Table of volume per atom, formation energy and density for crystals of space group P6_3/mmc

Calculated values of the volume per atom, formation energy and density for 14 crystals of space group P6_3/mmc are collected in the table. The calculations used MACE-MPA-0 in MACE 0.3.16. The mean atomic mass is not a result of the calculations. It follows directly from the formula.

```
crystal	mean atomic mass (u)	volume per atom (Å³)	formation energy (eV/atom)	density (g/cm³)
AlC	19.50	11.3	0.412	2.873
LiIn2Cu3	71.20	18.7	0.066	6.308
MgZn3	55.11	16.1	-0.067	5.685
Mg3Ag	45.20	20.3	-0.119	3.697
TiCuSb	77.72	16.7	-0.205	7.706
TaCo2	99.61	12.8	-0.222	12.967
Pt2Ge	154.26	15.7	-0.266	16.354
Ir3W	190.12	14.7	-0.347	21.524
Na3Sb	47.68	29.3	-0.428	2.701
PbSe	143.09	37.0	-0.476	6.414
ScAu3	158.97	18.4	-0.600	14.332
InHgO2	86.85	16.6	-1.094	8.707
KNbS2	49.03	20.4	-1.203	3.998
AlN	20.49	9.9	-1.343	3.443
```

Comparing the mean atomic mass with the formation energy does not reveal any clear pattern here. Looking at the formation energy column, the highest value belongs to AlC (0.412 eV/atom) and the lowest to AlN (−1.343 eV/atom).